## Debye temperature, minimum optical phonon frequency and volume per atom for a set of crystals that contain niobium

Using UPET with PET-OMAD-S, we calculated the Debye temperature, minimum optical phonon frequency and volume per atom of 15 crystals that contain niobium. The results are tabulated here.

```
crystal     structure  elastic Debye temperature (K)  min. optical phonon at Γ (cm⁻¹)  volume per atom (Å³)
NbNi3          I4/mmm                            472                            182.1                11.911
NbGe2          I4/mmm                            443                            160.0                15.965
Zr2NbCN2         I4mm                            644                            155.0                11.626
TaNbCN           P31m                            563                            148.3                10.957
Hf2NbC2N         I4mm                            547                            123.0                11.549
NbVO5              Cc                            522                            118.8                11.178
Hf2TiNbN4         R3m                            548                            103.8                10.638
NbAlIr2        P4/mmm                            387                            100.4                14.484
TaNb2WO8         Cmm2                            521                             98.7                11.559
TaNb           P4/nmm                            171                             97.1                17.602
Nb2PtIrMo4         Pm                            357                             87.0                15.686
Ta3NbC4          C2/m                            512                             84.5                10.965
Hf2NbMoN4       P-6m2                            506                             82.8                10.702
Zr3Hf2NbN6       P3m1                            563                             72.9                11.367
HfTaNb2C2        P3m1                            351                             48.0                14.255
```

Among all entries, Zr2NbCN2 has the highest Debye temperature at 644 K, while TaNb has the lowest at 171 K. Crystals with a larger volume per atom tend to have a lower Debye temperature.

This does not hold for Zr2NbCN2 and Hf2NbMoN4: Zr2NbCN2 has the larger volume per atom (11.626 Å³ against 10.702 Å³), but its Debye temperature is higher (644 K against 506 K). Among the 6 crystals that contain nitrogen, the mean Debye temperature is 562 K. For all others it is 415 K.